The 15 point defects in crystals that contain niobium in the table come with their density of states near the Fermi level and substitution energy. These are PBE results from CP2K.

| crystal | crystal structure | defect | DOS within 0.4 eV of the Fermi level (states/eV per atom) | substitution energy (eV) |
|---|---|---|---|---|
| Nb | bcc | Zr-doped, cell of 32 atoms | 1.40 | 0.30 |
| Nb3W | Fm-3m | In-doped, cell of 32 atoms | 0.97 | 0.24 |
| Nb2AlC | R-3m | N-doped, cell of 28 atoms | 0.57 | −0.71 |
| TiNbSi2 | Immm | Ta-doped, cell of 32 atoms | 0.51 | 0.23 |
| TiNbInC | P-6m2 | Cl-doped, cell of 32 atoms | 0.50 | 2.90 |
| Nb2C | CdI2 type | N-doped, cell of 27 atoms | 0.49 | −1.15 |
| TaNb2CN2 | P3m1 | B-doped, cell of 24 atoms | 0.44 | 1.35 |
| TaNb3O8 | Cmmm | Cl-doped, cell of 24 atoms | 0.35 | 2.47 |
| Ti3NbC4 | R-3m | Cl-doped, cell of 32 atoms | 0.30 | 0.84 |
| NbW2CN2 | P3m1 | Ta-doped, cell of 24 atoms | 0.29 | −0.04 |
| TaNbC2 | P-6m2 | O-doped, cell of 32 atoms | 0.25 | −2.42 |
| BaSrNb2O6 | Fm-3m | N-doped, cell of 30 atoms | 0.23 | 2.37 |
| NbSi3C4 | P3m1 | P-doped, cell of 32 atoms | 0.21 | 0.01 |
| NbN | NiAs type | Ta-doped, cell of 36 atoms | 0.21 | −0.11 |
| TaNbN2 | Cm | Sb-doped, cell of 24 atoms | 0.10 | 5.49 |

The highest density of states near the Fermi level in the table belongs to Zr-doped Nb, at 1.40 states/eV per atom. The lowest belongs to Sb-doped TaNbN2, at 0.10 states/eV per atom. We see no clear pattern between density of states near the Fermi level and substitution energy in this set. We treat the defects as neutral. Defect energies refer to exchange of atoms with the pure elements.